### A table of density and mean nearest-neighbour distance for crystals of space group R-3m

We calculated the density and mean nearest-neighbour distance of 8 crystals of space group R-3m with WC, using GPAW, and collected the results in the table below. The mean atomic mass is set by the formula alone, not by the calculations.

| crystal | mean atomic mass (u) | density (g/cm³) | mean nearest-neighbour distance (Å) |
|---|---|---|---|
| Mg3AlSi8 | 27 | 2.40 | 2.51 |
| GaAlN2 | 31 | 5.77 | 2.06 |
| InAlN2 | 42 | 6.75 | 2.14 |
| NbMo | 94 | 9.31 | 2.72 |
| BaBeTe2 | 100 | 5.70 | 2.96 |
| TlBiS2 | 119 | 7.61 | 2.90 |
| BaSnTe2 | 128 | 5.80 | 3.27 |
| TlBiTe2 | 167 | 8.28 | 3.18 |

As a rule, a larger mean nearest-neighbour distance comes with a higher mean atomic mass here, with some exceptions. Compare Mg3AlSi8 and GaAlN2. The mean nearest-neighbour distance is 2.51 Å for Mg3AlSi8 and 2.06 Å for GaAlN2, so Mg3AlSi8 has the larger mean nearest-neighbour distance. Still, its mean atomic mass of 27 u is lower than the 31 u of GaAlN2. The largest mean nearest-neighbour distance belongs to BaSnTe2 (3.27 Å), the smallest mean nearest-neighbour distance to GaAlN2 (2.06 Å).